**Table of minimum direct gaps: crystals of space group R-3m**

Below are calculated values of the minimum direct gaps for 11 crystals of space group R-3m. The method throughout was HSE06@PBE, run in GPAW. Before these calculations, all structures were relaxed with PBEsol. The mean atomic mass given in the table is simply taken from the formula of each crystal.

| crystal | minimum direct gap (eV) | mean atomic mass (u) |
|---|---|---|
| Ge2TeSe | 0.453 | 88.0 |
| Ba2PCl | 1.823 | 85.3 |
| CaPbS2 | 2.352 | 77.8 |
| Sr2PCl | 2.364 | 60.4 |
| Cs4MgAs2Cl12 | 4.163 | 59.5 |
| RbKSn2O3 | 1.625 | 58.6 |
| NaLaS2 | 4.012 | 56.5 |
| Mg2SeS | 3.774 | 39.9 |
| Ca2PCl | 2.605 | 36.6 |
| Mg2AlGa3O8 | 5.240 | 29.5 |
| Zn2Al3GaO8 | 5.479 | 29.2 |

Taken across the table, the crystals with the higher mean atomic mass mostly show the smaller minimum direct gap. Cs4MgAs2Cl12 goes against this: its mean atomic mass is higher than that of Ca2PCl (59.5 u against 36.6 u), yet its minimum direct gap is larger (4.163 eV against 2.605 eV).

For minimum direct gap, the extremes are Zn2Al3GaO8 at 5.479 eV and Ge2TeSe at 0.453 eV, the former being the largest and the latter the smallest in the set. Although the mean atomic mass of Cs4MgAs2Cl12 (59.5 u) is close to that of RbKSn2O3 (58.6 u), the minimum direct gap is quite different, 4.163 eV for Cs4MgAs2Cl12 and 1.625 eV for RbKSn2O3. Splitting the table, the 3 crystals that contain magnesium average 4.392 eV in minimum direct gap, and the rest average 2.589 eV.